For 15 films with (110) faces, the mean nearest-neighbour distance and work function were calculated with PBE. The program used was VASP. The table below shows the results.

```
crystal         crystal structure                    film  mean nearest-neighbour distance (Å)  work function (eV)
AlCoCu(110)          half-Heusler                   3.9 Å                               2.3899               4.284
AlNi2Sb(110)                 Pmm2                   4.8 Å                               2.4605               4.404
Zr2HfN3(110)               I4/mmm                   9.2 Å                               2.2121               2.149
CoSi2(110)               fluorite                   5.7 Å                               2.2975               4.865
CuPd2(110)                      –  8 Å, Cu at the surface                               2.5781               4.752
In(110)                    I4/mmm                  17.1 Å                               3.3086               3.774
Ni2Ru5(110)                     –  9 Å, Ni at the surface                               2.5421               4.610
GdO(110)              zinc blende                   5.7 Å                               2.2074               2.826
Ga2Ni3Sb2(110)               C2/m                  10.9 Å                               2.4154               4.433
Nb(110)                       bcc                  14.0 Å                               2.8057               4.519
ZrN(110)                rock salt                  16.3 Å                               2.2470               2.824
CaB6(110)                   Pm-3m                  14.7 Å                               1.8600               5.075
LiPb(110)               CsCl type                   9.9 Å                               3.0668               3.704
Ca(110)                       fcc                   5.8 Å                               3.7656               2.781
HfCo(110)               CsCl type                   6.7 Å                               2.6395               4.031
```

Among these crystals, the mean nearest-neighbour distance ranges from 1.8600 Å for CaB6(110) to 3.7656 Å for Ca(110). There is no clear trend linking the work function to the mean nearest-neighbour distance in this set of crystals. The work function of GdO(110) is 2.826 eV and that of Ca(110) is 2.781 eV, almost the same. Their mean nearest-neighbour distances, 2.2074 Å and 3.7656 Å, differ clearly.